# Crystals that contain oxygen: formation energy and effective electron mass

The table below lists formation energy and effective electron mass for 8 crystals that contain oxygen, all calculated with PBE in CP2K.

| crystal | structure | formation energy (eV/atom) | electron mass (mₑ) |
|---|---|---|---|
| Cd2GeSnO6 | R3 | -1.221 | 0.1 |
| Pb2Br2O | Cmmm | -0.909 | 0.2 |
| Cd2SiGeO6 | R3 | -1.653 | 0.2 |
| In2Ge2O7 | C2/m | -1.524 | 0.2 |
| KNaTaAsO6 | F-43m | -1.934 | 0.4 |
| Sr2HfSi2O8 | P4bm | -3.061 | 0.5 |
| LaTaO4 | Pmn2_1 | -3.088 | 0.7 |
| Sr2ZrTiO6 | P4/mcc | -3.202 | 0.8 |

Crystals with a higher formation energy tend to have a smaller effective electron mass. Compared with Cd2GeSnO6, Pb2Br2O has a higher formation energy, -0.909 eV/atom against -1.221 eV/atom. Even so, its effective electron mass of 0.2 mₑ is larger than that of Cd2GeSnO6, 0.1 mₑ.